**The surface energy and mean nearest-neighbour distance of films that contain gallium**

For 7 films that contain gallium, the surface energy and mean nearest-neighbour distance were calculated with PET-OMat-S, using UPET 0.3.1. The results are collected in the table that follows.

```
crystal	crystal structure	film	surface energy (J/m²)	mean nearest-neighbour distance (Å)
GaAlN2(11-20)	R3m	9.5 Å	1.99	1.876
GaIn2AsN2(010)	Imm2	5.6 Å	0.87	2.162
GaAlP2(11-20)	R3m	5.8 Å	0.86	2.354
GaInPt(110)	half-Heusler	6.6 Å	0.70	2.656
Ca2GaAg(010)	Amm2	8.2 Å	0.58	2.940
GaSb(10-10)	wurtzite	14.9 Å	0.38	2.669
Ga3Sn(010)	Cm	7.8 Å	0.22	2.600
```

The largest mean nearest-neighbour distance in the table belongs to Ca2GaAg(010) (2.940 Å), the smallest to GaAlN2(11-20) (1.876 Å). Where the surface energy is higher, the mean nearest-neighbour distance is generally smaller. The trend fails for Ca2GaAg(010) against Ga3Sn(010): Ca2GaAg(010) leads in surface energy (0.58 J/m² against 0.22 J/m²), but its mean nearest-neighbour distance is larger (2.940 Å against 2.600 Å).